**Calculated maximum atomic spin moment and gap between filled and empty levels: point defects in crystals that contain hafnium**

Here 7 point defects in crystals that contain hafnium are listed with maximum atomic spin moment and gap between filled and empty levels. These values were calculated in GPAW 26.7.0 with HSE06@PBE. Relaxation of the structures was done separately, with r2SCAN.

\begin{tabular}{lrrrr}
\hline
crystal & crystal structure & defect & max. spin moment of an atom (μB) & gap between filled and empty levels (eV) \\
\hline
HfS2 & I-42d & 25\% Al & 0.2 & 1.496 \\
Zr3HfO8 & Pmm2 & 6.25\% N & 0.3 & 2.856 \\
ZrHfGe2O8 & I-4 & F interstitial, cell of 25 atoms & 0.2 & 1.106 \\
SrHfO3 & Cmcm & 4.17\% N & 0.2 & 2.076 \\
HfSnO4 & Pmn2\_1 & 6.25\% N & 0.3 & 2.367 \\
HfSi2Ge2SnN8 & P1 & Ge vacancy (site 1 of 2), cell of 27 atoms & 0.2 & 0.982 \\
HfSi5N8 & I-4 & N vacancy (next to 2 Si), cell of 27 atoms & 0.1 & 0.894 \\
\hline
\end{tabular}

The table shows a tendency. As the maximum atomic spin moment grows, the gap between filled and empty levels mostly grows as well. Averaged over the 4 crystals that contain oxygen, the gap between filled and empty levels is 2.101 eV. Averaged over the others, it is 1.124 eV. The gap between filled and empty levels ranges from 0.894 eV for the N vacancy in HfSi5N8 to 2.856 eV for Zr3HfO8 with 6.25% N.